**Point defects in crystals that contain aluminium and their gap between filled and empty levels and defect formation energy**

So far, 7 point defects in crystals that contain aluminium have been calculated with PBEsol in VASP 6.6.1, and their gap between filled and empty levels and defect formation energy are listed in the table.

```json
[
  {"crystal": "ScAl3Ga2N6", "crystal structure": "Cm", "defect": "N vacancy (site 2 of 6), cell of 35 atoms", "gap between filled and empty levels (eV)": 0.000, "defect formation energy (eV)": 4.512},
  {"crystal": "AlInO3", "crystal structure": "C2/m", "defect": "In vacancy, cell of 29 atoms", "gap between filled and empty levels (eV)": 0.000, "defect formation energy (eV)": 9.289},
  {"crystal": "Al2BiSb", "crystal structure": "Pm", "defect": "Sb vacancy (site 1 of 3), cell of 23 atoms", "gap between filled and empty levels (eV)": 0.000, "defect formation energy (eV)": 3.103},
  {"crystal": "Al4As3P", "crystal structure": "P-43m", "defect": "As interstitial, cell of 65 atoms", "gap between filled and empty levels (eV)": 0.118, "defect formation energy (eV)": 3.220},
  {"crystal": "LiAlO2", "crystal structure": "P4_12_12", "defect": "Al-on-Li antisite, cell of 32 atoms", "gap between filled and empty levels (eV)": 1.499, "defect formation energy (eV)": 3.800},
  {"crystal": "GaAl3N4", "crystal structure": "Pm-3m", "defect": "Ga-on-Al antisite, cell of 32 atoms", "gap between filled and empty levels (eV)": 1.735, "defect formation energy (eV)": 2.524},
  {"crystal": "ScAl2GaN4", "crystal structure": "Cm", "defect": "Ga-on-Sc antisite, cell of 32 atoms", "gap between filled and empty levels (eV)": 2.958, "defect formation energy (eV)": 1.861}
]
```

Looking across the table, defect formation energy tends to fall as gap between filled and empty levels rises, although the trend is not strict. For the Al-on-Li antisite in LiAlO2 and the Sb vacancy in Al2BiSb, things go the other way: the Al-on-Li antisite in LiAlO2 leads in gap between filled and empty levels with 1.499 eV against 0.000 eV, but its defect formation energy is higher, at 3.800 eV compared with 3.103 eV. Of the crystals listed, 3 contain gallium. Their mean gap between filled and empty levels is 1.564 eV, while the remaining ones average 0.404 eV.

The defects are neutral, and their energies are for atoms exchanged with the pure elements.